## Calculated band gap, electron affinity, energy above the bulk and ionisation energy: single layers

Below are band gap, electron affinity, energy above the bulk and ionisation energy for 10 single layers. The values were computed with r2SCAN+rVV10, using VASP.

```
crystal	band gap (eV)	electron affinity (eV)	energy above the bulk (J/m²)	ionisation energy (eV)
SiH	2.44	2.8	0.151	5.283
GeH	1.57	3.4	0.162	5.004
SnPS3	1.91	4.0	0.232	5.949
Sc2Ge2S5	1.11	5.0	0.280	6.151
ZrS2	1.53	5.3	0.287	6.789
Ge2Sb2S5	0.75	4.8	0.297	5.524
TlF	3.98	2.1	0.323	6.092
BN	5.18	0.9	0.361	6.036
SiC	2.85	2.3	0.401	5.193
MgH2O2	3.97	0.8	0.592	4.734
```

Of the crystals listed, BN has the largest band gap and Ge2Sb2S5 the smallest. As a tendency, electron affinity is smaller in crystals whose band gap is larger.

The tendency does not hold for ZrS2 and Ge2Sb2S5. Although the band gap of ZrS2 (1.53 eV) is larger than that of Ge2Sb2S5 (0.75 eV), its electron affinity (5.3 eV) is larger than that of Ge2Sb2S5 (4.8 eV). The 4 crystals that contain sulfur have a mean band gap of 1.32 eV, the others one of 3.33 eV.